### Films that contain oxygen: calculated minimum direct gap and electron affinity

The following table contains calculated minimum direct gap and electron affinity for 7 films that contain oxygen. All calculations used PBE0 and were run in the unnamed plane-wave code. Prior to these calculations, the geometries were optimised with PBEsol.

| crystal | crystal structure | film | minimum direct gap (eV) | electron affinity (eV) |
|---|---|---|---|---|
| TiGeO4(010) | Cmmm | 16.1 Å | 3.419 | 5.80 |
| Si2N2O(110) | Cmc2_1 | 18.8 Å | 6.203 | 2.02 |
| LaAlO3(11-20) | R-3c | 8.0 Å | 6.118 | 1.49 |
| MgGaInO4(11-20) | R3m | 5.0 Å | 3.862 | 3.25 |
| SiGeO4(110) | I4_1md | 8.6 Å | 5.709 | 4.49 |
| TiO2(100) | Pbcn | 11.3 Å | 4.843 | 4.50 |
| ScZnInO4(11-20) | R3m | 8.5 Å | 4.187 | 2.52 |

TiGeO4(010) shows the largest electron affinity of all entries, 5.80 eV. At the other end of the range lies LaAlO3(11-20), with 1.49 eV. The electron affinity and the minimum direct gap are inversely correlated in this set: a larger electron affinity is mostly accompanied by a smaller minimum direct gap. A comparison of SiGeO4(110) and ScZnInO4(11-20) runs against this tendency. SiGeO4(110) has the larger electron affinity of the two (4.49 eV against 2.52 eV), while its minimum direct gap (5.709 eV) is larger than that of ScZnInO4(11-20) (4.187 eV).